What follows is a table of electron affinity, ionisation energy and minimum direct gap for 7 sheets that contain oxygen, computed with GPAW at the PBE0@PBE level. The crystal structures used here had already been relaxed with r2SCAN+D3(BJ) before these calculations were run.

```
crystal          form  electron affinity (eV)  ionisation energy (eV)  minimum direct gap (eV)
AlHO2        5 layers                   0.603                     7.3                     6.71
CaH2O2       2 layers                   0.563                     6.6                     6.07
MgH2O2       2 layers                   0.530                     6.2                     5.69
BiClO    single layer                   4.035                     8.5                     5.44
PbO          3 layers                   2.006                     5.9                     4.21
Ge2CO2   single layer                   4.893                     8.8                     3.86
AgNO2        3 layers                   4.802                     7.8                     3.61
```

Across the table, crystals with a larger minimum direct gap tend to have a smaller electron affinity, although the trend is not strict. An example that runs the other way is AlHO2, whose minimum direct gap of 6.71 eV is larger than the 5.69 eV of MgH2O2, while its electron affinity, 0.603 eV, is larger than the 0.530 eV found for MgH2O2. Averaged over the 3 crystals that contain hydrogen, the electron affinity is 0.565 eV. For the remaining crystals the mean is 3.934 eV. The electron affinity ranges from 0.530 eV for MgH2O2 up to 4.893 eV for Ge2CO2.